### Density and volume per atom of crystals that contain nickel

For 11 crystals that contain nickel, the density and volume per atom were calculated with SevenNet-0 in SevenNet. The results are listed in the table below.

```json
[
  {"crystal": "K2NiF4 (I4/mmm)", "density (g/cm³)": 3.2, "volume per atom (Å³)": 15.80},
  {"crystal": "Al2Ni (CdI2 type)", "density (g/cm³)": 4.5, "volume per atom (Å³)": 13.81},
  {"crystal": "MgNi2O4 (I4_1/a)", "density (g/cm³)": 4.8, "volume per atom (Å³)": 10.26},
  {"crystal": "Ni2O3 (R-3c)", "density (g/cm³)": 5.8, "volume per atom (Å³)": 9.54},
  {"crystal": "NbNiSi (P4_2/mmc)", "density (g/cm³)": 6.4, "volume per atom (Å³)": 15.53},
  {"crystal": "MgZrNi2Sb2 (R3m)", "density (g/cm³)": 6.9, "volume per atom (Å³)": 19.17},
  {"crystal": "Zn2Co3Ni3C2 (R-3m)", "density (g/cm³)": 7.9, "volume per atom (Å³)": 10.63},
  {"crystal": "Co2NiCu2 (Immm)", "density (g/cm³)": 9.0, "volume per atom (Å³)": 11.24},
  {"crystal": "ThNi2B2C (I4/mmm)", "density (g/cm³)": 9.1, "volume per atom (Å³)": 11.60},
  {"crystal": "HfNi2Sb (P6_3/mmc)", "density (g/cm³)": 10.9, "volume per atom (Å³)": 15.89},
  {"crystal": "Ni3Pd2Pt3 (P4mm)", "density (g/cm³)": 14.5, "volume per atom (Å³)": 13.92}
]
```

The density is highest for Ni3Pd2Pt3 (14.5 g/cm³) and lowest for K2NiF4 (3.2 g/cm³). In this set of crystals, volume per atom and density appear to be unrelated. Density equals mean atomic mass over volume per atom. The factor 1.6605 converts u/Å³ into g/cm³.